# Comparing energy above the bulk, mean nearest-neighbour distance and band gap across single layers

For 10 single layers, we worked out the energy above the bulk, mean nearest-neighbour distance and band gap. The method was PBE+D3(BJ), and the program was VASP 6.6.1. The table shows the values.

```
crystal     energy above the bulk (J/m²)  mean nearest-neighbour distance (Å)  band gap (eV)
PtPI                                 0.7                                 2.55           0.62
BeSiTeC                              0.6                                 2.02           0.00
W2TeSe3                              0.6                                 2.57           1.46
CuTe                                 0.6                                 2.59           0.00
TiTaTe2S2                            0.5                                 2.55           0.00
AlPd4RuI2                            0.5                                 2.71           0.00
Sb4AsTe4Br                           0.4                                 2.91           0.74
TaSnSe2S2                            0.4                                 2.56           0.00
SiSeS                                0.4                                 2.37           0.63
Sn5SeS9                              0.3                                 2.59           1.15
```

4 crystals in the table contain selenium. Their mean band gap is 0.81 eV. The other crystals have a mean band gap of 0.23 eV. The energy above the bulk does not tell us much about the band gap in this table. There is no clear pattern.